Calculated density and maximum zone-centre phonon frequency without LO shift for crystals that contain zinc

The table below lists the density and maximum zone-centre phonon frequency without LO shift of 11 crystals that contain zinc, which I calculated with PBEsol in ABINIT.

```
crystal	structure	density (g/cm³)	max. phonon at Γ, no LO shift (cm⁻¹)
ZnAu	CsCl type	14.25	144.1
YZn	CsCl type	5.87	147.8
HgZnTe2	P3m1	6.92	174.3
ZnTe	P6_222	6.37	205.0
ZnSe	P6_222	5.95	237.8
CdZnS2	P-4m2	4.61	305.3
Zn3HgSe2S2	P3m1	5.77	328.0
ZnS	P6_222	4.67	337.1
MgZn2TeS2	P3m1	4.14	338.2
MgZn2Se2S	I-4m2	4.26	339.2
ZnO	zinc blende	5.75	384.3
```

- ZnAu has the highest density in the table, at 14.25 g/cm³, and MgZn2TeS2 the lowest density, at 4.14 g/cm³.
- I see a tendency for the density to run against the maximum zone-centre phonon frequency without LO shift: where the maximum zone-centre phonon frequency without LO shift is higher, the density is mostly lower.
- One exception is ZnTe: its maximum zone-centre phonon frequency without LO shift is higher than that of YZn (205.0 cm⁻¹ against 147.8 cm⁻¹), yet its density is higher (6.37 g/cm³ against 5.87 g/cm³).
- I see a steady increase of the density in ZnS 4.67 g/cm³, ZnSe 5.95 g/cm³, ZnTe 6.37 g/cm³, where one element moves down its group from one crystal to the next.
- I split the table into the 5 crystals that contain sulfur and the remainder. The mean density is 4.69 g/cm³ in the first group and 7.52 g/cm³ in the second.